The table below collects the calculated lattice parameter a and lattice parameter b of 7 crystals of space group P2/m that contain phosphorus, obtained with MACE-MPA-0 in MACE 0.3.16.

| crystal | a (Å) | b (Å) |
|---|---|---|
| BaCaMg4P4 | 7.29 | 4.2968 |
| Ga3SbP2 | 6.56 | 3.7465 |
| SnPbP2 | 7.12 | 4.0549 |
| HfPtP2Cl2 | 6.00 | 3.8073 |
| Y2Sc2AlInP6 | 6.68 | 3.8695 |
| ZrPtP2Cl2 | 6.06 | 3.7628 |
| TiPtP2Cl2 | 5.76 | 3.7440 |

Broadly, the lattice parameter b and the lattice parameter a move in the same direction: the larger the one, the larger the other, with some exceptions. For HfPtP2Cl2, the lattice parameter b of 3.8073 Å exceeds the 3.7465 Å of Ga3SbP2, yet its lattice parameter a is smaller, 6.00 Å against 6.56 Å, contrary to the trend. In the series TiPtP2Cl2 3.7440 Å, ZrPtP2Cl2 3.7628 Å, HfPtP2Cl2 3.8073 Å, the lattice parameter b increases steadily from one member to the next. On average, the lattice parameter b is 3.7714 Å for the 3 crystals that contain chlorine, against 3.9919 Å for the rest. With 4.2968 Å, BaCaMg4P4 has the largest lattice parameter b in the table, and TiPtP2Cl2 has the smallest, at 3.7440 Å.